Density of states near the Fermi level, surface energy and maximum atomic spin moment of films with (100) faces

The table below holds density of states near the Fermi level, surface energy and maximum atomic spin moment for 12 films with (100) faces. All values were calculated with PBE using Quantum ESPRESSO 7.5.

\begin{tabular}{lrrrrr}
\hline
crystal & crystal structure & film & DOS within 0.2 eV of the Fermi level (states/eV per atom) & surface energy (J/m²) & max. spin moment of an atom (μB) \\
\hline
CrFeBP(100) & Pmn2\_1 & 6.8 Å & 0.715 & 1.714 & 2.0 \\
FeNi(100) & C2/m & 8.2 Å & 1.075 & 2.045 & 2.9 \\
Ni5Pd(100) & C2/m & 12.4 Å & 1.828 & 2.042 & 0.8 \\
Co6Pd(100) & C2/m & 12.6 Å & 1.120 & 2.119 & 2.0 \\
MnCoAs2(100) & Pmn2\_1 & 5.2 Å & 0.673 & 1.141 & 3.1 \\
FeNi2(100) & I4/mmm & 6.3 Å & 0.999 & 2.342 & 2.9 \\
BaCoNiAs2(100) & I-4m2 & 8.1 Å & 0.687 & 0.653 & 0.4 \\
VMnO4(100) & Cmmm & 6.4 Å & 0.274 & 0.440 & 2.5 \\
CoIrRu(100) & Imm2 & 6.7 Å & 1.384 & 2.785 & 1.7 \\
MnMo(100) & Cmmm & 9.3 Å & 0.991 & 2.432 & 3.6 \\
TiAu3(100) & I4/mmm & 4.3 Å & 0.927 & 1.056 & 0.4 \\
TiNbO4(100) & I-4m2 & 7.8 Å & 0.225 & 0.548 & 0.0 \\
\hline
\end{tabular}

Crystals with a higher density of states near the Fermi level mostly have a higher surface energy as well. Counterexample: density of states near the Fermi level of Ni5Pd(100) is higher than that of MnMo(100) (1.828 states/eV per atom, 0.991 states/eV per atom), yet the surface energy of Ni5Pd(100) is lower (2.042 J/m², 2.432 J/m²). Range of density of states near the Fermi level: from 0.225 states/eV per atom for TiNbO4(100) to 1.828 states/eV per atom for Ni5Pd(100).